This entry records band gaps of 10 crystals that contain oxygen. The values were calculated with PBE+rVV10L, using VASP. The structures used here came from an earlier relaxation with PBE+D3(BJ). Mean atomic masses were taken from the formulas and were not a result of the calculations.

```
crystal,structure,band gap (eV),mean atomic mass (u)
PbO,Pbcm,1.924,111.6
CdSnO2,Pm,0.381,65.8
V2O5,P2_1/m,1.494,26.0
Ta2O5,P2_1/m,2.960,63.1
Nb2O5,P2_1/m,2.705,38.0
LaBiS2O,P4/nmm,0.861,85.6
MgSnO2,P2_1/m,1.657,43.8
LiSbO2,P3m1,1.306,40.2
SnO,P4/nmm,0.000,67.4
TaAlO4,P-6m2,0.000,45.3
```

- Sorting by mean atomic mass gave no clear order in band gap.
- Down the group (V2O5 1.494 eV, Nb2O5 2.705 eV, Ta2O5 2.960 eV), the band gap went up step by step.
- Crystals that contain tin, 3 in all, averaged 0.679 eV in band gap, against 1.607 eV for the remaining ones.